The table lists the Fermi velocity and density of states near the Fermi level of 14 elemental crystals, calculated with PBE in ABINIT 10.8.3. All calculations used structures relaxed beforehand with PBEsol.

| crystal | mean Fermi velocity (×10⁵ m/s) | DOS within 0.2 eV of the Fermi level (states/eV per atom) |
|---|---|---|
| Ag (P6_3/mmc) | 13.6 | 0.27 |
| Au (fcc) | 13.5 | 0.28 |
| Cu (Cmcm) | 10.1 | 0.30 |
| Cu (hcp) | 10.0 | 0.32 |
| K (hcp) | 7.9 | 0.74 |
| Rb (hcp) | 6.9 | 0.89 |
| Ir (hcp) | 5.7 | 1.14 |
| Ir (P6_3/mmc) | 5.7 | 1.01 |
| V (bcc) | 4.1 | 1.71 |
| Co (hcp) | 3.8 | 0.83 |
| Co (P6_3/mmc) | 3.3 | 0.89 |
| Ca (bcc) | 3.1 | 1.55 |
| Zr (hcp) | 3.0 | 1.00 |
| Pd (fcc) | 2.9 | 2.10 |

In most cases, the higher the Fermi velocity, the lower the density of states near the Fermi level. V runs against this trend: its Fermi velocity is higher than that of Zr (4.1 ×10⁵ m/s against 3.0 ×10⁵ m/s), yet its density of states near the Fermi level is higher (1.71 states/eV per atom against 1.00 states/eV per atom). A further departure occurs for Ir (hcp) and Co (P6_3/mmc): although Ir (hcp) has a higher Fermi velocity (5.7 ×10⁵ m/s versus 3.3 ×10⁵ m/s), its density of states near the Fermi level (1.14 states/eV per atom) is higher than that of Co (P6_3/mmc) (0.89 states/eV per atom).